For 10 point defects in crystals that contain silver, the change in volume per atom, distance to the site's neighbours and maximum atomic spin moment were calculated in the unnamed code at the PBEsol level and are listed below.

```json
[
  {"crystal": "CoCuAg", "crystal structure": "P3m1", "defect": "Mn-doped, cell of 27 atoms", "change in volume (%)": 0.93, "mean distance to neighbours (Å)": 2.677, "max. spin moment of an atom (μB)": 3.5},
  {"crystal": "AlCd2AgTe4", "crystal structure": "Amm2", "defect": "12.5% Fe", "change in volume (%)": -1.59, "mean distance to neighbours (Å)": 2.601, "max. spin moment of an atom (μB)": 3.1},
  {"crystal": "BeAg2SnS4", "crystal structure": "I-4", "defect": "V-doped, cell of 32 atoms", "change in volume (%)": -2.28, "mean distance to neighbours (Å)": 2.225, "max. spin moment of an atom (μB)": 0.9},
  {"crystal": "InAg2BSe4", "crystal structure": "I-4", "defect": "Ti-doped, cell of 32 atoms", "change in volume (%)": -1.44, "mean distance to neighbours (Å)": 2.453, "max. spin moment of an atom (μB)": 0.7},
  {"crystal": "ZnAg2SiO4", "crystal structure": "Pc", "defect": "Cu-doped, cell of 32 atoms", "change in volume (%)": -0.49, "mean distance to neighbours (Å)": 2.008, "max. spin moment of an atom (μB)": 0.5},
  {"crystal": "NiAg2O2", "crystal structure": "R-3m", "defect": "7.14% N", "change in volume (%)": -0.15, "mean distance to neighbours (Å)": 1.885, "max. spin moment of an atom (μB)": 0.3},
  {"crystal": "Ag2O3", "crystal structure": "Fdd2", "defect": "Pd-doped, cell of 30 atoms", "change in volume (%)": -1.07, "mean distance to neighbours (Å)": 1.975, "max. spin moment of an atom (μB)": 0.3},
  {"crystal": "InAgSe2O8", "crystal structure": "C2/m", "defect": "F-doped, cell of 48 atoms", "change in volume (%)": -0.79, "mean distance to neighbours (Å)": 1.990, "max. spin moment of an atom (μB)": 0.3},
  {"crystal": "AgMo2BiO8", "crystal structure": "I-4", "defect": "V-doped, cell of 24 atoms", "change in volume (%)": -2.74, "mean distance to neighbours (Å)": 1.733, "max. spin moment of an atom (μB)": 0.2},
  {"crystal": "GaAgO2", "crystal structure": "Pna2_1", "defect": "Zn-doped, cell of 32 atoms", "change in volume (%)": -0.37, "mean distance to neighbours (Å)": 1.952, "max. spin moment of an atom (μB)": 0.1}
]
```

By and large, distance to the site's neighbours increases along with maximum atomic spin moment across these crystals. One exception: V-doped BeAg2SnS4 has the larger maximum atomic spin moment (0.9 μB against 0.7 μB for Ti-doped InAg2BSe4), yet its distance to the site's neighbours (2.225 Å) is smaller than that of Ti-doped InAg2BSe4 (2.453 Å).